**Calculated elastic constant C13 and band gap of crystals that contain hafnium**

What follows is a table of 8 crystals that contain hafnium together with their elastic constant C13 and band gap. The values are not measured but calculated, using PBEsol as implemented in VASP. Measured band gaps are usually larger than those calculated with PBEsol. A calculation of this kind cannot decide whether a crystal can be made, and some of the crystals here exist only on paper.

```
crystal             C13 (GPa)  band gap (eV)
RbHf2InO6 (P4/mmm)      48.32          1.466
HfNbC (R3m)            112.59          0.000
HfSi5N8 (R-3m)         119.60          1.774
HfZnGa2N4 (I-42m)      144.75          2.186
HfWSi (P3m1)           149.87          0.000
Hf3GeO8 (R-3)          156.74          3.515
HfTaN2 (P-3m1)         165.63          0.000
Hf2NbC2N (P3m1)        171.59          0.000
```

In this table the elastic constant C13 does not follow the band gap in any evident manner.